Density, effective electron mass and lattice parameter c of crystals of space group P2_1/c that contain nitrogen

The table lists the density, effective electron mass and lattice parameter c of 7 crystals of space group P2_1/c that contain nitrogen. All values were calculated with PBEsol in VASP.

```
crystal  density (g/cm³)  electron mass (mₑ)  c (Å)
NbNO                 6.5                0.96  5.168
TaNO                11.0                0.79  5.178
BeCuN                4.8                0.49  5.593
Na3BN2               2.2                0.45  7.827
BeAgN                6.3                0.41  5.542
MgGeN2               4.2                0.25  5.524
LiZnN                4.3                0.14  7.069
```

As a rule, a larger lattice parameter c comes with a lower density here, with some exceptions. BeCuN and MgGeN2 are an exception. BeCuN has a larger lattice parameter c than MgGeN2 (5.593 Å and 5.524 Å), but a higher density (4.8 g/cm³ and 4.2 g/cm³). NbNO and TaNO have nearly the same lattice parameter c (5.168 Å and 5.178 Å) but clearly different density (6.5 g/cm³ and 11.0 g/cm³). The lattice parameter c is largest for Na3BN2 (7.827 Å) and smallest for NbNO (5.168 Å).